**Computed electron affinity and surface energy for films with (11-20) faces**

This table gives calculated values, not measured ones: the electron affinity and surface energy of 18 films with (11-20) faces, obtained with PBE in Quantum ESPRESSO.

```
crystal           crystal structure    film  electron affinity (eV)  surface energy (J/m²)
Ca2TeSe(11-20)                 R-3m   6.5 Å                    2.97                    0.7
BaCaF4(11-20)                  R-3m   6.3 Å                    1.03                    0.4
HfAl2CdO6(11-20)              P-3m1   6.8 Å                    3.29                    0.7
NaYO2(11-20)                   R-3m   5.1 Å                    1.95                    1.5
AlBiO3(11-20)                   R3c   8.1 Å                    2.41                    1.0
BeTe(11-20)                wurtzite  12.0 Å                    3.07                    0.4
ScH2Cl(11-20)                P6/mmm   5.4 Å                    4.08                    0.5
MgSiO3(11-20)                   R3c   9.8 Å                    3.01                    1.0
Zn5Te3Se2(11-20)                R3m   6.4 Å                    3.65                    0.3
SrCaBr4(11-20)                 R-3m   5.2 Å                    2.30                    0.1
KBiO3(11-20)                   R-3c   6.0 Å                    5.51                    0.5
AlB3N4(11-20)                  P3m1   6.8 Å                    3.12                    0.8
ZnCdHgS3(11-20)                P3m1   8.2 Å                    4.50                    0.2
GaAlSb2(11-20)                 P3m1   8.8 Å                    3.94                    0.4
NaBiSeS(11-20)                  R3m   4.1 Å                    2.77                    0.2
Cd2HgSeS2(11-20)               P3m1   4.3 Å                    4.11                    0.2
MgZn4Te5(11-20)                 R3m   6.6 Å                    3.53                    0.3
Al4SbAs3(11-20)                 R3m  10.4 Å                    4.44                    0.6
```

KBiO3(11-20) has the largest electron affinity in the table, at 5.51 eV, and BaCaF4(11-20) the smallest, at 1.03 eV. Sorting by electron affinity leaves the surface energy without a recognizable pattern. BeTe(11-20) and MgSiO3(11-20) have nearly the same electron affinity (3.07 eV and 3.01 eV) but clearly different values of the surface energy (0.4 J/m² and 1.0 J/m²). Averaged over the 3 crystals that contain calcium, the electron affinity is 2.10 eV, compared with 3.56 eV for the rest.